Calculated minimum direct gaps are given for 13 crystals of space group I-42m. The calculations were done with WC in GPAW 26.7.0. A separate method, PBE, was used earlier to relax the structures. The mean atomic mass is not a result of the calculations. It follows from the formula.

| crystal | minimum direct gap (eV) | mean atomic mass (u) |
|---|---|---|
| Tl2CdSnTe4 | 0.5 | 143.78 |
| Tl2CdGeTe4 | 0.4 | 138.03 |
| TiTl2CdTe4 | 1.0 | 134.93 |
| SrHf2PbO6 | 3.3 | 74.78 |
| TlAg2AsO4 | 1.6 | 69.88 |
| SrSn2PbO6 | 1.7 | 62.82 |
| Cs3NbO8 | 3.0 | 51.64 |
| LaAl2BiO6 | 2.5 | 49.78 |
| LaLuAl2O6 | 3.8 | 46.38 |
| LuYAl2O6 | 3.8 | 41.38 |
| Rb3NbO8 | 2.9 | 39.78 |
| LaYAl2O6 | 3.6 | 37.78 |
| LuScAl2O6 | 3.0 | 36.99 |

On the whole, the mean atomic mass is lower in crystals whose minimum direct gap is larger. The trend is not without exceptions. SrHf2PbO6 is an exception. Its minimum direct gap is larger than that of LaAl2BiO6 (3.3 eV against 2.5 eV). Yet its mean atomic mass, 74.78 u, is higher than that of LaAl2BiO6, 49.78 u. The tendency is likewise broken by LaLuAl2O6 and LuScAl2O6. For LaLuAl2O6, a minimum direct gap of 3.8 eV is obtained. For LuScAl2O6, 3.0 eV is obtained. So LaLuAl2O6 has the larger minimum direct gap. Its mean atomic mass of 46.38 u is still higher than that of LuScAl2O6 (36.99 u). The crystals that contain cadmium number 3. A mean minimum direct gap of 0.6 eV is found for them, against 2.9 eV for the rest.